### Computed formation energy, lattice parameter c and volume per atom of crystals of space group Cmmm that contain arsenic

Here 13 crystals of space group Cmmm that contain arsenic are listed with formation energy, lattice parameter c and volume per atom. These values were calculated in VASP 6.6.1 with r2SCAN. No calculation enters the mean atomic mass. It is fixed by the composition.

```
crystal	formation energy (eV/atom)	mean atomic mass (u)	c (Å)	volume per atom (Å³)
ScAsO4	-2.3622	30.65	2.96	10.6
InAsO4	-1.4826	42.29	3.02	11.0
CsAsCl4	-1.1641	58.27	3.90	34.9
CsAsBr4	-1.0116	87.91	4.09	40.7
CsAsI4	-0.7632	119.24	4.38	50.4
HfNi4AsP	-0.6630	74.17	3.61	12.5
ZrHfNi8As4	-0.5562	74.21	3.72	13.1
Al4SbAs2P	-0.1924	51.31	3.69	18.9
In4SbAs2P	-0.0966	95.23	4.00	23.7
Al2In2SbAs2P	-0.0745	73.27	3.89	21.5
In4Sb3As	0.1330	112.44	3.76	26.1
Ga4Sb3As	0.2467	89.89	3.78	22.2
Al4Sb3As	0.2742	68.52	3.45	20.9
```

Crystals with a larger lattice parameter c mostly have a larger volume per atom as well. The rule has exceptions. One exception is ZrHfNi8As4. Its lattice parameter c of 3.72 Å exceeds the 3.45 Å of Al4Sb3As. Its volume per atom, 13.1 Å³, is nevertheless smaller than the 20.9 Å³ of Al4Sb3As. Al2In2SbAs2P and In4Sb3As likewise run against the tendency. The lattice parameter c of Al2In2SbAs2P, 3.89 Å, is larger than that of In4Sb3As, 3.76 Å. The volume per atom of Al2In2SbAs2P, 21.5 Å³, is still smaller than that of In4Sb3As, 26.1 Å³. Of the crystals in the table, CsAsI4 has the largest lattice parameter c, at 4.38 Å. The smallest lattice parameter c belongs to ScAsO4, at 2.96 Å.